Table of band gaps for crystals of space group P-1

The table lists the band gaps of 13 crystals of space group P-1, as calculated with PBEsol+D3(BJ) in GPAW. Before the present calculations, all structures had been relaxed using r2SCAN+D3(BJ). Unlike the other columns, the mean atomic mass is derived directly from the formula rather than calculated.

| crystal | band gap (eV) | mean atomic mass (u) |
|---|---|---|
| Te2H3C4NO | 0.0 | 30.57 |
| CuSnH12N2O6 | 0.7 | 14.47 |
| H2Se6C7 | 0.8 | 37.33 |
| H13C14S2N2 | 0.8 | 8.82 |
| In2Ge4O11 | 1.0 | 40.95 |
| H2C7S6 | 1.0 | 18.56 |
| SbI3Cl8 | 1.1 | 65.51 |
| Ga2Ge4O11 | 2.0 | 35.64 |
| Al2Ge4O11 | 2.3 | 30.62 |
| As3H5O10 | 3.5 | 21.66 |
| As2PH5O10 | 3.9 | 19.21 |
| AsP2H5O10 | 4.4 | 16.77 |
| P3H5O10 | 5.8 | 14.33 |

No consistent connection is found here between band gap and mean atomic mass. A mean band gap of 4.7 eV is found for the 3 crystals that contain phosphorus. The others average 1.3 eV. The band gap decreases at every step of the series Al2Ge4O11 2.3 eV, Ga2Ge4O11 2.0 eV, In2Ge4O11 1.0 eV, in which a single element moves down its group.

It is usual for PBEsol+D3(BJ) to give band gaps smaller than the measured values.